Point defects in crystals that contain tin and their calculated defect formation energy, outward shift of the neighbours and maximum shift of a host atom

For 15 point defects in crystals that contain tin, the table gives the defect formation energy, outward shift of the neighbours and maximum shift of a host atom as obtained from PET-OMat-S calculations carried out with UPET.

```
crystal     crystal structure                                                                      defect  defect formation energy (eV)  mean outward shift of neighbours (Å)  max. shift of a host atom (Å)
SiGeSn2O8                  P2                                  Sn vacancy (site 1 of 2), cell of 47 atoms                          10.3                                   0.0                           0.23
Nb2FePtSn2              I-42d                                         Nb-on-Fe antisite, cell of 24 atoms                           3.2                                   0.1                           0.15
Y4Sn3                   I-43d                                                 Y vacancy, cell of 27 atoms                           2.8                                  −0.1                           0.34
Si3Ge4Sn                  R3m                                  Ge vacancy (site 6 of 8), cell of 47 atoms                           2.5                                  −0.6                           2.13
Sn3PbSe4                Pm-3m                                         Se-on-Pb antisite, cell of 32 atoms                           2.3                                  −0.1                           0.10
SiSnC2                   P3m1                                   C vacancy (site 5 of 6), cell of 35 atoms                           2.2                                   0.1                           0.26
SiGe4Sn3                 P3m1                                  Sn vacancy (site 1 of 3), cell of 31 atoms                           1.7                                  −0.5                           0.61
Sn3Te2S                 P-3m1                                                Te vacancy, cell of 23 atoms                           1.6                                  −0.2                           0.56
Sn4PbTe5               I4/mmm                                  Sn vacancy (site 1 of 2), cell of 29 atoms                           0.9                                   0.1                           0.15
Nb2SnC               P6_3/mmc                                         Nb-on-Sn antisite, cell of 32 atoms                           0.8                                   0.0                           0.02
Si5GeSn2                 Cmm2                                         Sn-on-Ge antisite, cell of 32 atoms                           0.4                                   0.1                           0.14
Si2GeSn                  Pmm2                                         Si-on-Ge antisite, cell of 32 atoms                           0.1                                   0.0                           0.04
NiCuAgSn               P2_1/m                                                Cu vacancy, cell of 31 atoms                           0.0                                   0.0                           0.18
Mg2SiSnAs4                 C2  Si-on-Sn antisite, −3% biaxial strain in the (110) plane, cell of 32 atoms                          −0.1                                  −0.2                           0.26
GeSn2C                  P-4m2                                                 C vacancy, cell of 31 atoms                          −1.6                                  −0.1                           0.29
```

The outward shift of the neighbours and the maximum shift of a host atom run roughly against each other: a larger outward shift of the neighbours usually comes with a smaller maximum shift of a host atom. An exception is found in the C vacancy in SiSnC2 and the Se-on-Pb antisite in Sn3PbSe4, where the crystal with the larger outward shift of the neighbours, the C vacancy in SiSnC2 (0.1 Å against −0.1 Å), has the larger maximum shift of a host atom, 0.26 Å against 0.10 Å. The largest maximum shift of a host atom in the table belongs to the Ge vacancy in Si3Ge4Sn (2.13 Å), the smallest to the Nb-on-Sn antisite in Nb2SnC (0.02 Å).